For 10 point defects in crystals that contain bismuth, the distance to the site's neighbours and substitution energy below were calculated with PET-OMat-S in UPET.

| crystal | crystal structure | defect | mean distance to neighbours (Å) | substitution energy (eV) |
|---|---|---|---|---|
| Na3BiO4 | P2/c | Sn-doped, cell of 32 atoms | 2.1419 | -0.9 |
| BiSbTe2Se | – | Sn-doped, sheet, cell of 20 atoms | 3.0703 | -0.2 |
| Bi2Te3 | – | S-doped, sheet, cell of 35 atoms | 3.1152 | -0.1 |
| RbBi2 | cubic Laves | K-doped, cell of 24 atoms | 4.0065 | -0.1 |
| GeBi2Te2S2 | – | Se-doped, sheet, cell of 28 atoms | 3.0726 | 0.0 |
| BiSb3Te4Se2 | – | Ge-doped, sheet, cell of 20 atoms | 2.9646 | 0.2 |
| InBiS3 | – | Sn-doped, sheet, cell of 35 atoms | 2.6690 | 0.6 |
| GeBi2Te4 | – | P-doped, sheet, cell of 28 atoms | 2.7344 | 0.8 |
| Bi | R-3m | Cd-doped, cell of 32 atoms | 3.3504 | 0.9 |
| ScBiO3 | R3c | Pb-doped, cell of 30 atoms | 2.4091 | 7.3 |

K-doped RbBi2 has the largest distance to the site's neighbours in the table (4.0065 Å), and Sn-doped Na3BiO4 has the smallest (2.1419 Å). Substitution energy and distance to the site's neighbours show no clear relation in this table. Each defect is neutral, and its energy assumes that atoms are exchanged with the pure elements.